Table of shear modulus, volume per atom and transverse speed of sound for crystals that contain titanium

Listed here are 6 crystals that contain titanium and their shear modulus, volume per atom and transverse speed of sound, each value calculated by GPAW 26.7.0 with LDA.

| crystal | structure | shear modulus (GPa) | volume per atom (Å³) | transverse speed of sound (km/s) |
|---|---|---|---|---|
| Ti3InN4 | Pm-3m | 160 | 9.947 | 4.942 |
| TiTaC2 | P4/mmm | 239 | 10.258 | 4.837 |
| KScTi2O6 | Fm-3m | 110 | 10.966 | 5.121 |
| PbTiO3 | cubic perovskite | 105 | 11.746 | 3.497 |
| LuTiRu2 | Heusler | 78 | 15.388 | 2.615 |
| TiTaGe2 | Amm2 | 48 | 15.729 | 2.208 |

A larger volume per atom generally goes with a lower shear modulus here, though not in every case. Compare TiTaC2 and Ti3InN4. TiTaC2 has a larger volume per atom (10.258 Å³ vs 9.947 Å³), but its shear modulus is higher: 239 GPa vs 160 GPa. Volume per atom is largest for TiTaGe2 (15.729 Å³) and smallest for Ti3InN4 (9.947 Å³).

With LDA, volumes usually come out slightly below measured values and densities slightly above.